I computed the minimum direct gaps of 9 crystals of space group R-3c at the PBE level with GPAW 26.7.0, and the table below summarizes the values. The mean atomic mass in the table is not a result of the calculations but follows directly from the chemical formula.

```
crystal   minimum direct gap (eV)  mean atomic mass (u)
Ba4HfO6                       3.1                    75
Cr2O3                         1.6                    30
NiCO3                         1.7                    24
Cs4PbBr6                      3.9                   111
CoCO3                         0.6                    24
Y2Se3                         2.2                    83
LaCrO3                        1.5                    48
Bi2O3                         2.6                    93
Rb6Br4O                       1.5                    77
```

The minimum direct gap and the mean atomic mass mostly rise together in this table: a larger minimum direct gap usually goes with a higher mean atomic mass. For NiCO3 and LaCrO3, the trend is reversed: NiCO3 has the larger minimum direct gap of the two (1.7 eV and 1.5 eV), but the mean atomic mass of NiCO3 (24 u) is lower than that of LaCrO3 (48 u). Of the crystals in the table, Cs4PbBr6 has the largest minimum direct gap (3.9 eV) and CoCO3 the smallest (0.6 eV).